This record gives calculated density of states near the Fermi level, maximum atomic spin moment and distance to the site's neighbours for 10 point defects in crystals that contain manganese. The calculations were run in VASP with PBEsol.

| crystal | crystal structure | defect | DOS within 0.4 eV of the Fermi level (states/eV per atom) | max. spin moment of an atom (μB) | mean distance to neighbours (Å) |
|---|---|---|---|---|---|
| Mn3AlN | Pm-3m | 25% C | 0.779 | 1.052 | 1.88 |
| MnB2 | P6/mmm | Cu-doped, cell of 24 atoms | 0.330 | 2.334 | 2.27 |
| LaMn2Si2 | I4/mmm | 10% Sb, −1.5% biaxial strain in the (001) plane | 0.653 | 1.852 | 2.51 |
| LiMnPd2 | Heusler | Bi-doped, cell of 32 atoms | 0.366 | 3.862 | 2.73 |
| MnInH3 | R3m | 25% Fe | 0.382 | 0.977 | 1.70 |
| ThMnSe3 | Cmcm | 16.7% P | 0.492 | 3.703 | 2.71 |
| MnNi6Pd | P4/mmm | 8.33% Zn | 1.385 | 3.076 | 2.50 |
| MnNi6Pt | Fm-3m | Fe-doped, cell of 32 atoms | 1.183 | 3.465 | 2.50 |
| MnAl2Ni3 | P4/mmm | Fe-doped, cell of 24 atoms | 0.591 | 3.416 | 2.48 |
| Mn2CuAgSb2 | P-4m2 | Se-doped, cell of 24 atoms | 0.547 | 3.606 | 2.84 |

In most cases, the crystals with the larger maximum atomic spin moment also showed the larger distance to the site's neighbours. Against the tendency, Fe-doped MnAl2Ni3 shows a larger maximum atomic spin moment than LaMn2Si2 with 10% Sb (3.416 μB vs. 1.852 μB), while its distance to the site's neighbours is smaller (2.48 Å vs. 2.51 Å). Se-doped Mn2CuAgSb2 came out with the largest distance to the site's neighbours, 2.84 Å. At the other end, MnInH3 with 25% Fe gave 1.70 Å.